**Values of density of states near the Fermi level and distance to the site's neighbours in point defects in crystals that contain vanadium**

Using the unnamed code and PBEsol, we obtained the density of states near the Fermi level and distance to the site's neighbours of 14 point defects in crystals that contain vanadium, listed in the table that follows.

```
crystal	crystal structure	defect	DOS within 0.4 eV of the Fermi level (states/eV per atom)	mean distance to neighbours (Å)
TiV3O8	P2/m	16.7% Sc	0.35	2.0647
VCrO3	R3c	Mn-doped, cell of 40 atoms	0.40	1.9953
TaVC2	R-3m	Mo-doped, cell of 28 atoms	0.42	2.1917
NbVIr2O8	Pmmm	F-doped, cell of 24 atoms	0.43	2.1318
Ti3VAl2C2	P3m1	Hf-doped, cell of 32 atoms	0.44	2.1899
TiVSi4	Amm2	Mn-doped, cell of 36 atoms	0.48	2.5601
VO2	rutile	25% Se	0.55	2.5239
V3Al2WC2	P3m1	Mo-doped, cell of 32 atoms	0.56	2.0819
Zr4Ta3VC4N4	P3m1	Mo-doped, cell of 32 atoms	0.60	2.1938
VCo2WSi2	Pmc2_1	12.5% Ni	0.70	2.5718
V3Ir	Pm-3n	Ru-doped, cell of 32 atoms	0.81	2.6367
VPt3	Cu3Au type	Ag-doped, cell of 32 atoms	0.99	2.7590
VRh	P4/mmm	Mo-doped, cell of 32 atoms	1.05	2.6662
V3Ni	Pm-3n	Mo-doped, cell of 32 atoms	1.33	2.7041
```

Ag-doped VPt3 has the largest distance to the site's neighbours in the table, at 2.7590 Å, and Mn-doped VCrO3 has the smallest distance to the site's neighbours, at 1.9953 Å. Crystals with a higher density of states near the Fermi level tend to have a larger distance to the site's neighbours as well, though not necessarily without exceptions. Compare Mo-doped V3Al2WC2 and Mo-doped TaVC2. Mo-doped V3Al2WC2 has the higher density of states near the Fermi level, 0.56 states/eV per atom against 0.42 states/eV per atom, yet the distance to the site's neighbours of Mo-doped V3Al2WC2, at 2.0819 Å, is smaller than the 2.1917 Å of Mo-doped TaVC2. Of the crystals listed, 4 contain carbon. Their distance to the site's neighbours averages 2.1643 Å, against 2.4614 Å for the remaining ones.